We calculated the density and mean nearest-neighbour distance of 9 crystals of space group Pm. The method was PBE+D3(BJ), and the runs were done in VASP 6.6.1. One column is different. The mean atomic mass comes from the formula, not from the calculations.

| crystal | density (g/cm³) | mean nearest-neighbour distance (Å) | mean atomic mass (u) |
|---|---|---|---|
| MoSnSeS3 | 5.25 | 2.504 | 65 |
| Ga2In2TeSe3 | 5.40 | 2.546 | 92 |
| TaGaSe2S2 | 5.96 | 2.430 | 79 |
| HfSnSe2S2 | 6.04 | 2.589 | 87 |
| NbMo3Se5S3 | 6.31 | 2.459 | 73 |
| Sb4Te5S | 6.34 | 2.913 | 116 |
| Bi4Sb3AsTe6Se6 | 7.15 | 2.939 | 126 |
| W3MoSe6S2 | 8.55 | 2.492 | 99 |
| Ta2Pt2Se7S | 8.98 | 2.502 | 111 |

Now compare the density with the mean atomic mass. Crystals whose density is higher mostly have a higher mean atomic mass too. This is a tendency, not a strict rule. Compare NbMo3Se5S3 with Ga2In2TeSe3. The density is 6.31 g/cm³ for NbMo3Se5S3 and 5.40 g/cm³ for Ga2In2TeSe3. The mean atomic mass is 73 u for NbMo3Se5S3 and 92 u for Ga2In2TeSe3. So here the trend breaks, since the mean atomic mass of NbMo3Se5S3 is lower. Ga2In2TeSe3 is the less dense of the two. This is despite its heavier atoms. The whole reason is volume: 28.209 Å³ per atom for Ga2In2TeSe3, 19.105 Å³ for NbMo3Se5S3. Density is mean atomic mass over volume per atom. In the table, Ta2Pt2Se7S has the highest density. That value is 8.98 g/cm³. At the other end sits MoSnSeS3, with 5.25 g/cm³.